The following data cover 12 crystals that contain boron. Their minimum direct gaps were calculated with LDA (VWN), using FLEUR. Before these calculations, the crystal structures were relaxed with rev-vdW-DF2. The mean atomic mass is not a calculated result but follows from the formula.

| crystal | structure | mean atomic mass (u) | minimum direct gap (eV) |
|---|---|---|---|
| BN | rock salt | 12.41 | 5.70 |
| BN | R3m | 12.41 | 4.53 |
| BN | wurtzite | 12.41 | 8.13 |
| BN | P-6m2 | 12.41 | 4.28 |
| BN | zinc blende | 12.41 | 8.68 |
| BN | NiAs type | 12.41 | 5.12 |
| BN | P6_3/mmc | 12.41 | 3.39 |
| BN | Fmm2 | 12.41 | 4.36 |
| AlBN2 | P-6m2 | 16.45 | 2.31 |
| AlB3P2N2 | P-6m2 | 18.67 | 0.59 |
| BP | P-6m2 | 20.89 | 0.72 |
| GaB3P2N2 | P-6m2 | 24.01 | 0.62 |

The minimum direct gap ranges from 0.59 eV for AlB3P2N2 to 8.68 eV for BN (zinc blende). On the whole, a larger minimum direct gap goes with a lower mean atomic mass. BP is an exception: its minimum direct gap is larger than that of AlB3P2N2 (0.72 eV against 0.59 eV), yet its mean atomic mass is higher (20.89 u against 18.67 u). Taking the 3 crystals that contain phosphorus separately gives a mean minimum direct gap of 0.64 eV, while the remaining crystals average 5.17 eV.